## Survey of crystals of two elements with respect to densities of states near the Fermi level

Calculations with TASK in VASP were carried out for 8 crystals of two elements. The table gives the resulting densities of states near the Fermi level. The atomic positions and cell parameters were fixed at the result of a preceding relaxation with r2SCAN. Unlike the other columns, the mean atomic mass is derived from the formula alone and was not calculated.

| crystal | structure | DOS within 0.2 eV of the Fermi level (states/eV per atom) | mean atomic mass (u) |
|---|---|---|---|
| GaP | rock salt | 0.48 | 50.3 |
| YP | rock salt | 0.03 | 59.9 |
| GaAs | rock salt | 0.50 | 72.3 |
| Zr4O | Pm-3m | 0.63 | 76.2 |
| GaSb | rock salt | 0.50 | 95.7 |
| OsSe4 | C2/m | 0.22 | 101.2 |
| GaBi | rock salt | 0.52 | 139.4 |
| Ag5Au4 | I4/mmm | 0.25 | 147.5 |

Of the crystals in the table, Zr4O has the highest density of states near the Fermi level at 0.63 states/eV per atom, and YP the lowest at 0.03 states/eV per atom. The mean atomic mass and the density of states near the Fermi level do not appear to be related in any systematic way here. The mean density of states near the Fermi level is 0.50 states/eV per atom for the 4 crystals that contain gallium and 0.28 states/eV per atom for all other crystals in the table.